Calculated band gap and effective electron mass of crystals that contain gallium

For 9 crystals that contain gallium we calculated the band gap and effective electron mass with AK13, running VASP 6.6.1, and the results are summarised below. The crystal structures had been relaxed beforehand with r2SCAN. Unlike the other columns, the mean atomic mass comes straight from the formula rather than from the calculations.

```
crystal      structure  band gap (eV)  mean atomic mass (u)  electron mass (mₑ)
SrAlGaGe2O8         P3            5.3                    35                0.64
SrGa2Ge2O8         P-3            4.8                    38                0.59
Ga3B2P5            R3m            1.2                    39                0.31
AlGa2As2P         Imm2            2.2                    58                0.25
AlGa3InP5          R3m            2.0                    51                0.23
AlGa3InN5          R3m            1.5                    42                0.22
AlGa3InAs5         R3m            1.0                    73                0.09
AlGaIn2Sb4         R3m            0.3                   102                0.05
AlGa3InSb5         R3m            0.4                    96                0.04
```

Of these crystals, SrAlGaGe2O8 has the largest effective electron mass, at 0.64 mₑ, whilst AlGa3InSb5 has the smallest effective electron mass, at 0.04 mₑ. The mean atomic mass generally runs against the effective electron mass: where one is larger, the other is usually lower.

The tendency does not hold for AlGa2As2P against AlGa3InN5: the effective electron mass is larger for AlGa2As2P (0.25 mₑ against 0.22 mₑ), whereas its mean atomic mass is higher (58 u against 42 u). The mean effective electron mass is 0.13 mₑ for the 5 crystals that contain indium and 0.45 mₑ for the others. Down the group the effective electron mass goes up and down: AlGa3InN5 0.22 mₑ, AlGa3InP5 0.23 mₑ, AlGa3InAs5 0.09 mₑ, AlGa3InSb5 0.04 mₑ.